This table holds band gap, ionisation energy and electron affinity of 10 films with (11-20) faces that contain sulfur, each computed with PBE using PySCF. Before these runs, all structures were relaxed using PBEsol.

| crystal | crystal structure | film | band gap (eV) | ionisation energy (eV) | electron affinity (eV) |
|---|---|---|---|---|---|
| CdS(11-20) | wurtzite | 6.2 Å | 2.144 | 6.00 | 3.858 |
| Cd2SeS(11-20) | – | 8 Å, Se at the surface | 1.940 | 5.88 | 3.939 |
| CdHgS2(11-20) | R3m | 6.2 Å | 1.350 | 5.69 | 4.338 |
| CdHgSeS(11-20) | – | 8 Å, Se at the surface | 1.452 | 5.63 | 4.173 |
| Cd2TeS(11-20) | P3m1 | 8.7 Å | 1.641 | 5.54 | 3.903 |
| CdHgTeS(11-20) | – | 8 Å, Te at the surface | 1.589 | 5.31 | 3.726 |
| TlBiS2(11-20) | R-3m | 4.1 Å | 1.870 | 4.94 | 3.075 |
| Sn2TeS(11-20) | R-3m | 4.3 Å | 1.113 | 4.74 | 3.629 |
| Pb2TeS(11-20) | P3m1 | 6.5 Å | 0.451 | 4.55 | 4.103 |
| SnPbTeS(11-20) | R3m | 8.6 Å | 0.825 | 4.36 | 3.531 |

- The band gap and the ionisation energy tend to rise together, with some exceptions.
- The comparison between TlBiS2(11-20) and CdHgS2(11-20) breaks the pattern. The band gap is 1.870 eV for TlBiS2(11-20) and 1.350 eV for CdHgS2(11-20), but the ionisation energy of TlBiS2(11-20), 4.94 eV, is lower than the 5.69 eV found for CdHgS2(11-20).
- The ionisation energy ranges from 4.36 eV for SnPbTeS(11-20) to 6.00 eV for CdS(11-20).
- Mean ionisation energy: 5.67 eV for the 6 crystals that contain cadmium, 4.65 eV for the rest.